We begin with a table of 10 films that contain tin. It shows the band gap and ionisation energy of each crystal, calculated in VASP with HSE06. The crystal structures used here had previously been relaxed with PBE.

| crystal | crystal structure | film | band gap (eV) | ionisation energy (eV) |
|---|---|---|---|---|
| Sn2SbCl(11-20) | R-3m | 4.5 Å | 0.95 | 4.7 |
| GeSn4Te4Se(11-20) | R3m | 8.8 Å | 1.02 | 4.9 |
| Ge2SnTe3(010) | Cm | 8.6 Å | 1.15 | 5.0 |
| SnS(010) | Pnma | 10.1 Å | 1.38 | 5.4 |
| BeSnAs2(11-20) | R3m | 4.0 Å | 1.44 | 5.6 |
| SiGe4Sn(11-20) | P3m1 | 8.3 Å, H-capped | 1.53 | 4.9 |
| SiGe3Sn2(010) | Cm | 6.4 Å, H-capped | 1.91 | 5.1 |
| Si3Sn(11-20) | R3m | 6.1 Å, H-capped | 2.12 | 5.3 |
| TiSnO4(010) | Cmmm | 10.1 Å | 3.03 | 8.2 |
| SnSiO4(100) | I-4 | 5.3 Å | 4.19 | 9.0 |

- The table suggests a connection between band gap and ionisation energy. Crystals with a larger band gap usually show a higher ionisation energy as well.
- The trend does not hold for SiGe4Sn(11-20) and SnS(010). Although the band gap of SiGe4Sn(11-20) is larger (1.53 eV compared with 1.38 eV), its ionisation energy of 4.9 eV is lower than the 5.4 eV of SnS(010).
- Another exception is found when SiGe3Sn2(010) is compared with BeSnAs2(11-20). The band gap of SiGe3Sn2(010) is larger, at 1.91 eV compared with 1.44 eV for BeSnAs2(11-20), but its ionisation energy of 5.1 eV is lower than the value of 5.6 eV for BeSnAs2(11-20).
- If we separate the 4 crystals that contain silicon from the rest, we find an average band gap of 2.44 eV for this group and 1.49 eV for the remaining crystals.